Calculated lattice parameter a and density of crystals of space group P-43m that contain arsenic

We calculated the lattice parameter a and density of 9 crystals of space group P-43m that contain arsenic with PBEsol+D3, using SIESTA 5.4.2, and collected the results in the table. The mean atomic mass is not a calculated result. It follows directly from the formula.

```
crystal   mean atomic mass (u)  a (Å)  density (g/cm³)
Ga3BAs4                  64.96   5.44            5.361
Al3BAs4                  48.93   5.47            3.981
In4As3P                  89.38   6.04            5.397
Al4AsP3                  34.47   5.52            2.719
Al3InAs4                 61.93   5.78            4.270
Ga4As3P                  66.83   5.60            5.042
AlIn3As4                 83.89   5.98            5.218
Ga4AsP3                  55.84   5.49            4.474
In4AsP3                  78.39   5.93            4.994
```

Crystals with a higher density mostly have a higher mean atomic mass as well. Not every pair follows this. For Ga3BAs4 and In4AsP3 the density is 5.361 g/cm³ and 4.994 g/cm³, and the mean atomic mass is 64.96 u and 78.39 u, so Ga3BAs4 has the higher density but the lower mean atomic mass.

Although the atoms of In4AsP3 are heavier than those of Ga3BAs4, it is the less dense of the two, because its volume per atom of 26.1 Å³ is larger than the 20.1 Å³ of Ga3BAs4. The highest density in the table belongs to In4As3P (5.397 g/cm³), the lowest to Al4AsP3 (2.719 g/cm³). The 4 crystals that contain aluminium have a mean density of 4.047 g/cm³, the others one of 5.054 g/cm³. For Ga3BAs4 the density is 5.361 g/cm³ and the mean atomic mass 64.96 u. For In4As3P these are 5.397 g/cm³ and 89.38 u: nearly the same density, clearly different mean atomic mass.